For 12 crystals that contain iron we ran PET-OMat-S calculations in UPET. The table shows the resulting volume per atom and density. The mean atomic mass does not come out of the calculations but follows from the chemical formula.

```
crystal              volume per atom (Å³)  mean atomic mass (u)  density (g/cm³)
Fe4CoPt3 (I4/mmm)                   13.38                108.44            13.46
Fe3Co3Pb2C2 (Pmmm)                  11.85                 78.28            10.97
Mn3FeNiPd3 (Imm2)                   14.12                 74.83             8.80
NbFe2 (cubic Laves)                 13.22                 68.20             8.57
Fe9CoPd2 (P4/mmm)                   12.50                 64.53             8.57
Al4FeOs (Pmc2_1)                    13.66                 59.00             7.17
Fe2Co2N (P4/mmm)                    10.58                 48.71             7.65
Cr2Fe2C (P4/mmm)                    10.27                 45.54             7.36
LiFeAs2O7 (C2)                      12.16                 29.51             4.03
Li2MnFeO4 (I-4m2)                    9.25                 23.58             4.23
FeCO3 (R-3c)                        10.20                 23.17             3.77
LiFePO4 (Fdd2)                      10.75                 22.54             3.48
```

The largest volume per atom in the table belongs to Mn3FeNiPd3 (14.12 Å³). The smallest volume per atom belongs to Li2MnFeO4 (9.25 Å³). Crystals with a higher mean atomic mass tend to have a larger volume per atom as well, though not in every case. An example that breaks the pattern: Fe3Co3Pb2C2 (mean atomic mass 78.28 u, volume per atom 11.85 Å³) and Al4FeOs (mean atomic mass 59.00 u, volume per atom 13.66 Å³). Although the mean atomic mass of Fe3Co3Pb2C2 is higher, its volume per atom is smaller. Likewise, Fe4CoPt3 and Mn3FeNiPd3 do not follow the pattern. Although the mean atomic mass of Fe4CoPt3 (108.44 u) is higher than that of Mn3FeNiPd3 (74.83 u), the volume per atom of Fe4CoPt3 (13.38 Å³) is smaller than that of Mn3FeNiPd3 (14.12 Å³). Taking only the 4 crystals that contain oxygen, the mean volume per atom comes to 10.59 Å³. The rest of the table gives 12.45 Å³.